**Mean nearest-neighbour distance, electron affinity and band gap of films with (100) faces that contain phosphorus**

Each row is one of 6 films with (100) faces that contain phosphorus, with its calculated mean nearest-neighbour distance, electron affinity and band gap. The method was PBE, and the program was VASP 6.6.1.

```
crystal	crystal structure	film	mean nearest-neighbour distance (Å)	electron affinity (eV)	band gap (eV)
Al5As4P(100)	Imm2	8.0 Å	2.417	4.179	1.256
Al3Sb2P(100)	I-4m2	8.5 Å	2.523	4.157	0.676
Ga4SbAsP2(100)	–	8 Å, Sb at the surface	2.398	3.756	1.392
LiBeP(100)	P4/nmm	5.4 Å	2.269	3.697	0.798
Ga5AsP4(100)	Imm2	3.9 Å	2.322	3.655	1.854
Ga4InP5(100)	Imm2	4.0 Å	2.332	3.649	1.916
```

Band gap and electron affinity run in opposite directions, as a rule. A larger band gap mostly comes with a smaller electron affinity. Exceptions exist. Take Al5As4P(100): its band gap, 1.256 eV, is larger than that of Al3Sb2P(100), 0.676 eV. Yet its electron affinity, 4.179 eV, is larger than that of Al3Sb2P(100), 4.157 eV. No crystal in the table exceeds Al5As4P(100) in electron affinity, at 4.179 eV. None falls below Ga4InP5(100), at 3.649 eV.